**Calculated maximum gap near the Fermi level and maximum atomic spin moment for point defects in crystals that contain nitrogen**

The table below lists maximum gap near the Fermi level and maximum atomic spin moment for 10 point defects in crystals that contain nitrogen. All values were calculated with LAK in VASP. The geometries come from an earlier relaxation with PBE. That is not the method behind the values here.

```json
[
  {"crystal": "AlGa2In3N6", "crystal structure": "P3m1", "defect": "In vacancy (site 1 of 3), cell of 35 atoms", "max. gap near the Fermi level (eV)": 0.265, "max. spin moment of an atom (μB)": 0.6},
  {"crystal": "ZnAl6SnN8", "crystal structure": "Pm", "defect": "O-doped, cell of 32 atoms", "max. gap near the Fermi level (eV)": 1.121, "max. spin moment of an atom (μB)": 0.3},
  {"crystal": "Si2PbN4", "crystal structure": "I-42d", "defect": "Al-doped, cell of 28 atoms", "max. gap near the Fermi level (eV)": 1.375, "max. spin moment of an atom (μB)": 0.1},
  {"crystal": "LiH2N", "crystal structure": "Fddd", "defect": "12.5% Si", "max. gap near the Fermi level (eV)": 1.689, "max. spin moment of an atom (μB)": 0.3},
  {"crystal": "Al5InN6", "crystal structure": "Cm", "defect": "Al vacancy (site 5 of 5), cell of 35 atoms", "max. gap near the Fermi level (eV)": 2.158, "max. spin moment of an atom (μB)": 0.5},
  {"crystal": "Si3N4", "crystal structure": "P6_3/m", "defect": "C-doped, cell of 28 atoms", "max. gap near the Fermi level (eV)": 2.530, "max. spin moment of an atom (μB)": 0.4},
  {"crystal": "SiGeN2O", "crystal structure": "Cm", "defect": "25% Bi", "max. gap near the Fermi level (eV)": 2.621, "max. spin moment of an atom (μB)": 0.3},
  {"crystal": "Si2N2O", "crystal structure": "Cmc2_1", "defect": "As-doped, cell of 30 atoms", "max. gap near the Fermi level (eV)": 2.637, "max. spin moment of an atom (μB)": 0.4},
  {"crystal": "AlN", "crystal structure": "zinc blende", "defect": "Al vacancy, cell of 31 atoms", "max. gap near the Fermi level (eV)": 2.731, "max. spin moment of an atom (μB)": 0.5},
  {"crystal": "ScAlN2", "crystal structure": "P3m1", "defect": "far pair of S dopants, cell of 36 atoms", "max. gap near the Fermi level (eV)": 3.041, "max. spin moment of an atom (μB)": 0.2}
]
```

There is no clear link between maximum atomic spin moment and maximum gap near the Fermi level among these crystals. The maximum gap near the Fermi level of ScAlN2 (far pair of S dopants) is the largest here, 3.041 eV. The maximum gap near the Fermi level of the In vacancy in AlGa2In3N6 is the smallest, 0.265 eV.